**Progress table: minimum optical phonon frequency and elastic constant C11 of crystals of space group P6_3mc**

This report covers 11 crystals of space group P6_3mc. For each of them I calculated the minimum optical phonon frequency and elastic constant C11 with PBEsol in GPAW 26.7.0, and the table gives the values.

| crystal | min. optical phonon at Γ (cm⁻¹) | C11 (GPa) |
|---|---|---|
| KSnBi | 26.8 | 42.67 |
| CsSnAs | 33.9 | 47.56 |
| ZnHgSe2 | 21.6 | 78.81 |
| MgZnSe2 | 33.6 | 83.84 |
| CaAlBiO | 42.8 | 100.63 |
| CaAlSbO | 56.2 | 112.50 |
| CaAlAsO | 75.0 | 140.40 |
| CaAlPO | 95.9 | 154.22 |
| HfSiC2 | 45.3 | 288.32 |
| MoSiC2 | 75.3 | 377.65 |
| SiC | 188.0 | 493.12 |

On the whole, a higher elastic constant C11 is mostly found in the crystals whose minimum optical phonon frequency is higher. I note an exception in CaAlAsO compared with HfSiC2: its minimum optical phonon frequency is higher (75.0 cm⁻¹ versus 45.3 cm⁻¹), while its elastic constant C11 is lower (140.40 GPa versus 288.32 GPa).

I compared CaAlAsO and MoSiC2, whose minimum optical phonon frequency is almost the same at 75.0 cm⁻¹ and 75.3 cm⁻¹. Their elastic constant C11, however, is clearly different, 140.40 GPa for the first and 377.65 GPa for the second. I find the highest minimum optical phonon frequency for SiC, at 188.0 cm⁻¹, and the lowest minimum optical phonon frequency for ZnHgSe2, at 21.6 cm⁻¹.